The table below lists the basal-plane product of resistivity and mean free path, c-axis Drude plasma energy and formation energy of 10 crystals that contain copper, calculated with r2SCAN in the unnamed code.

```
crystal            basal-plane product of resistivity and mean free path (×10⁻¹⁶ Ω m²)  c-axis Drude plasma energy (eV)  formation energy (eV/atom)
BaCuSn3 (I4mm)                                                                   17.12                             2.13                     −0.4234
BaGa3Cu (I4mm)                                                                   11.05                             4.40                     −0.3895
LaCu2 (P6/mmm)                                                                    9.97                             4.39                     −0.1995
InNi2Cu (P4/mmm)                                                                 20.36                             5.57                     −0.0526
CuAuPd2 (P3m1)                                                                    7.48                             5.09                     −0.0356
CuAgSn (R-3m)                                                                    10.53                             4.51                      0.1055
Cu2Ir (I4/mmm)                                                                    5.32                             3.74                      0.1389
NiCu2Ag (I4/mmm)                                                                 10.32                             6.40                      0.1644
Cu2Ru (CdI2 type)                                                                 5.49                             5.52                      0.2047
NbCu (NiAs type)                                                                 25.13                             2.72                      0.5606
```

Setting the c-axis Drude plasma energy beside the formation energy, we see no recognizable trend in the values of this table.